The table below lists the longitudinal speed of sound, elastic constant C44, elastic constant C13 and elastic constant C33 of 17 crystals that contain arsenic, calculated with MACE-MPA-0 in MACE 0.3.16.

| crystal | structure | longitudinal speed of sound (km/s) | C44 (GPa) | C13 (GPa) | C33 (GPa) |
|---|---|---|---|---|---|
| VMnAsP | P3m1 | 6.1 | 165.37 | 111 | 249.0 |
| Ni6BAs2 | P-62m | 5.5 | 61.62 | 154 | 201.3 |
| SrAs2O6 | P-31m | 6.2 | 41.43 | 47 | 139.1 |
| Al2AsP | P-4m2 | 7.0 | 55.14 | 74 | 127.9 |
| Ga5SbAs2P2 | R3m | 4.7 | 30.73 | 36 | 126.8 |
| CuGeAsS | R3m | 4.4 | 22.11 | 32 | 125.1 |
| Al5As4P | I-4m2 | 6.3 | 50.59 | 72 | 114.5 |
| InAsO3 | R3m | 4.7 | 15.69 | 42 | 93.8 |
| BaBiAsO6 | P312 | 4.6 | 27.31 | 38 | 93.8 |
| ZnBeSn2As4 | I-42m | 4.4 | 36.20 | 51 | 88.5 |
| In3AsP2 | I-4m2 | 4.5 | 35.62 | 53 | 86.8 |
| In5As2P3 | I-4m2 | 4.4 | 35.02 | 52 | 84.1 |
| ZnSnAs2 | I-42d | 4.2 | 33.55 | 49 | 79.9 |
| BaSrCd4As4 | P-3m1 | 3.7 | 22.69 | 30 | 72.2 |
| MgSiAs2 | I-42d | 5.4 | 37.74 | 58 | 69.7 |
| In4SbAsP2 | P-4m2 | 4.1 | 30.00 | 46 | 69.0 |
| MgSnAsP | R3m | 4.1 | 7.74 | 26 | 67.2 |

The highest longitudinal speed of sound in the table belongs to Al2AsP, at 7.0 km/s. The lowest belongs to BaSrCd4As4, at 3.7 km/s. Crystals with a higher elastic constant C33 tend to have a higher longitudinal speed of sound as well. CuGeAsS and MgSiAs2 run against this tendency. CuGeAsS has the higher elastic constant C33 of the two (125.1 GPa against 69.7 GPa), yet its longitudinal speed of sound is lower (4.4 km/s against 5.4 km/s). The 3 crystals that contain tin have a mean longitudinal speed of sound of 4.2 km/s, the remaining ones a mean of 5.1 km/s.